Computed band gap and volume per atom for a set of crystals that contain sulfur

Listed below are 12 crystals that contain sulfur together with their band gap and volume per atom, as calculated with vdW-DF-cx in VASP 6.6.1.

| crystal | structure | band gap (eV) | volume per atom (Å³) |
|---|---|---|---|
| WSeS | P-6m2 | 0.90 | 18.898 |
| TiSeS | P3m1 | 0.00 | 19.697 |
| Na4Se5S | Cm | 0.59 | 23.869 |
| MoSeS | P-6m2 | 0.72 | 18.743 |
| PbS | P6_3/mmc | 1.35 | 31.663 |
| CdSnS2 | P4/mmm | 0.00 | 21.837 |
| Mg2SeS | R-3m | 2.08 | 18.966 |
| Cd2SeS | R-3m | 0.00 | 21.282 |
| Zr2SeS3 | P3m1 | 0.00 | 22.545 |
| Zn5TeS4 | R3m | 0.15 | 21.104 |
| ZrS2 | CdI2 type | 0.68 | 22.028 |
| HfSeS | P3m1 | 0.49 | 22.982 |

In this table, the band gap and the volume per atom show no clear relation to each other.